**Crystals of space group Cmc2_1 that contain oxygen: minimum direct gap, volume per atom and formation energy**

Here we collect the minimum direct gap, volume per atom and formation energy of 10 crystals of space group Cmc2_1 that contain oxygen. Every value was calculated with PBE, using SIESTA.

| crystal | minimum direct gap (eV) | volume per atom (Å³) | formation energy (eV/atom) |
|---|---|---|---|
| MgCd2O3 | 0.8 | 14.419 | -1.691 |
| LaSbO4 | 1.8 | 14.440 | -2.211 |
| Na2GeO3 | 3.1 | 14.568 | -1.758 |
| TaBiO4 | 3.2 | 14.184 | -2.328 |
| Y3ScO6 | 3.8 | 13.763 | -3.609 |
| Sc2SiO5 | 3.9 | 11.730 | -3.146 |
| K2SiO3 | 4.0 | 17.084 | -2.337 |
| Na2SiO3 | 4.2 | 13.297 | -2.339 |
| Sc2HfO5 | 4.6 | 13.674 | -3.617 |
| Li2SiO3 | 5.4 | 10.197 | -2.504 |

The formation energy and the minimum direct gap mostly pull in opposite directions here: a higher formation energy usually comes with a smaller minimum direct gap. Not every crystal fits, though. Na2SiO3 has a higher formation energy than Y3ScO6 (-2.339 eV/atom against -3.609 eV/atom), yet a larger minimum direct gap (4.2 eV against 3.8 eV).